Calculations with WC in GPAW give the electron affinity and band gap of the 15 films with (110) faces listed below. The structures used here come from an earlier relaxation with PBEsol.

| crystal | crystal structure | film | electron affinity (eV) | band gap (eV) |
|---|---|---|---|---|
| Li2S(110) | antifluorite | 12.0 Å | 1.88 | 3.474 |
| NaCl(110) | rock salt | 7.9 Å | 1.95 | 4.354 |
| Zr3Hf2O10(110) | – | 7 Å, Hf at the surface | 2.77 | 3.323 |
| K2Tl3I5(110) | – | 15 Å, K at the surface | 3.16 | 1.721 |
| MgZnO2(110) | – | 8 Å, Zn at the surface | 3.28 | 1.284 |
| SiGe(110) | zinc blende | 9.8 Å, H-capped | 3.32 | 1.085 |
| Si(110) | diamond | 9.6 Å, H-capped | 3.56 | 1.034 |
| InSb(110) | zinc blende | 9.2 Å | 3.70 | 0.773 |
| Pb2SeS(110) | P4/mmm | 9.0 Å | 3.76 | 0.584 |
| BN(110) | zinc blende | 10.2 Å | 4.14 | 2.400 |
| B3P2N(110) | – | 10 Å, N at the surface | 4.25 | 0.664 |
| InP(110) | zinc blende | 18.7 Å | 4.26 | 0.902 |
| CdS(110) | zinc blende | 14.4 Å | 4.61 | 1.417 |
| Hg2SeS(110) | – | 9 Å, S at the surface | 4.94 | 0.579 |
| BP(110) | zinc blende | 8.0 Å | 4.97 | 0.531 |

Of all entries, BP(110) shows the largest electron affinity and Li2S(110) the smallest electron affinity. In general, the band gap is smaller where the electron affinity is larger, though not in every case. The tendency does not hold for CdS(110) and InSb(110). The electron affinity of CdS(110) is larger (4.61 eV against 3.70 eV), but its band gap is larger (1.417 eV against 0.773 eV). Another exception: BN(110) has a larger electron affinity than SiGe(110) (4.14 eV against 3.32 eV), yet its band gap is larger, 2.400 eV compared with 1.085 eV. A mean electron affinity of 4.49 eV holds for the 3 crystals that contain phosphorus, against 3.42 eV for the rest.